**Table of mean nearest-neighbour distance and density: crystals of space group P2_1/m**

Calculated values of mean nearest-neighbour distance and density follow for 14 crystals of space group P2_1/m. Method: PBE. Program: the unnamed code. Mean atomic mass is taken from the formula rather than calculated.

```
crystal     mean nearest-neighbour distance (Å)  density (g/cm³)  mean atomic mass (u)
LiSbS2                                     2.52              3.6                  48.2
NiPtSi2                                    2.35              9.3                  77.5
NiPdSiGe                                   2.39              7.6                  66.5
Si2GeN4                                    1.76              3.9                  26.4
HfTiSi2                                    2.54              7.3                  70.6
InAu2Sb                                    2.84             11.3                 157.6
MgZn2O3                                    2.13              5.6                  33.8
Ba2IBrF2                                   2.94              5.1                  86.6
Ti2NiRuSi2                                 2.44              6.2                  51.9
BeGa2O4                                    1.75              4.3                  30.4
ZrTa3C4                                    2.24             12.2                  85.3
MnZnPd4                                    2.62             10.1                  91.0
BiSb                                       3.01              7.9                 165.4
CoPdSi2                                    2.33              6.9                  55.4
```

BiSb has the largest mean nearest-neighbour distance in the table, at 3.01 Å, and BeGa2O4 the smallest, at 1.75 Å. The tendency is for the mean nearest-neighbour distance to be larger in crystals whose mean atomic mass is higher. One exception: ZrTa3C4 has a higher mean atomic mass than LiSbS2, 85.3 u against 48.2 u, but a smaller mean nearest-neighbour distance, 2.24 Å against 2.52 Å. For Ba2IBrF2 and ZrTa3C4 the mean atomic mass is nearly equal, 86.6 u against 85.3 u, whilst the mean nearest-neighbour distance is 2.94 Å against 2.24 Å.